### Table of mean nearest-neighbour distance and minimum optical phonon frequency for crystals that contain molybdenum

Below are mean nearest-neighbour distance and minimum optical phonon frequency of 12 crystals that contain molybdenum. All values were calculated in VASP 6.6.1 with PBEsol.

| crystal | structure | mean nearest-neighbour distance (Å) | min. optical phonon at Γ (cm⁻¹) |
|---|---|---|---|
| TaMo | P4/nmm | 2.75 | 134.4 |
| Nb2Mo | Fmmm | 2.72 | 142.0 |
| Pt2Mo | Immm | 2.72 | 110.8 |
| Tl4MoS4 | P-43m | 2.66 | 19.2 |
| VMo3 | Cmmm | 2.63 | 120.5 |
| Al4RuMo | Cmmm | 2.62 | -90.7 |
| Co2IrMo | P4/mmm | 2.58 | 117.9 |
| CaMoS4 | I4_1/a | 2.31 | 24.2 |
| MoN | P6_3/mmc | 2.15 | 115.3 |
| TiVMoC2 | R3m | 2.07 | 156.0 |
| CaZrMoO6 | P312 | 1.99 | -55.3 |
| MoB4 | Immm | 1.86 | 333.1 |

At 333.1 cm⁻¹, the minimum optical phonon frequency of MoB4 is the highest minimum optical phonon frequency in the table. At -90.7 cm⁻¹, that of Al4RuMo is the lowest minimum optical phonon frequency. No clear link between minimum optical phonon frequency and mean nearest-neighbour distance appears in these data. The table gives imaginary frequencies as negative values. Any such value means that the structure is not stable in this form.